This table holds calculated values of maximum atomic spin moment and distance to the site's neighbours for 9 point defects in crystals that contain copper. The calculations used PBEsol and were run in VASP.

<table>
<tr><th>crystal</th><th>crystal structure</th><th>defect</th><th>max. spin moment of an atom (μB)</th><th>mean distance to neighbours (Å)</th></tr>
<tr><td>LaCuO2</td><td>R-3m</td><td>Mg-doped, cell of 32 atoms</td><td>0.051</td><td>1.8783</td></tr>
<tr><td>CsCuO2</td><td>Cmcm</td><td>25% Zn</td><td>0.198</td><td>1.9044</td></tr>
<tr><td>AlCoCu</td><td>P3m1</td><td>25% Pt</td><td>1.004</td><td>2.6175</td></tr>
<tr><td>ZrCuSiP</td><td>P4/nmm</td><td>Fe-doped, cell of 32 atoms</td><td>1.468</td><td>2.4335</td></tr>
<tr><td>Co5Cu</td><td>P-62m</td><td>25% Ni</td><td>1.587</td><td>2.4436</td></tr>
<tr><td>NiCu</td><td>P4/mmm</td><td>Co-doped, cell of 32 atoms</td><td>1.683</td><td>2.4812</td></tr>
<tr><td>CdCu2GeSe4</td><td>I-42m</td><td>Co-doped, cell of 32 atoms</td><td>1.710</td><td>2.3312</td></tr>
<tr><td>AlCoCu2</td><td>P4mm</td><td>Mn-doped, cell of 32 atoms</td><td>3.131</td><td>2.6312</td></tr>
<tr><td>SrCu2Sb2</td><td>Cmme</td><td>Mn-doped, cell of 30 atoms</td><td>3.436</td><td>2.6502</td></tr>
</table>

Mn-doped SrCu2Sb2 reaches the largest distance to the site's neighbours in the table (2.6502 Å), while Mg-doped LaCuO2 has the smallest (1.8783 Å). The maximum atomic spin moment and the distance to the site's neighbours tend to move together. Where the maximum atomic spin moment is larger, the distance to the site's neighbours is mostly larger too.

An exception appears between Co-doped CdCu2GeSe4 (maximum atomic spin moment 1.710 μB, distance to the site's neighbours 2.3312 Å) and AlCoCu with 25% Pt (maximum atomic spin moment 1.004 μB, distance to the site's neighbours 2.6175 Å). The maximum atomic spin moment is larger for Co-doped CdCu2GeSe4, but its distance to the site's neighbours is smaller. Averaged over the 3 crystals that contain cobalt, the distance to the site's neighbours is 2.5641 Å. The remaining crystals average 2.2798 Å.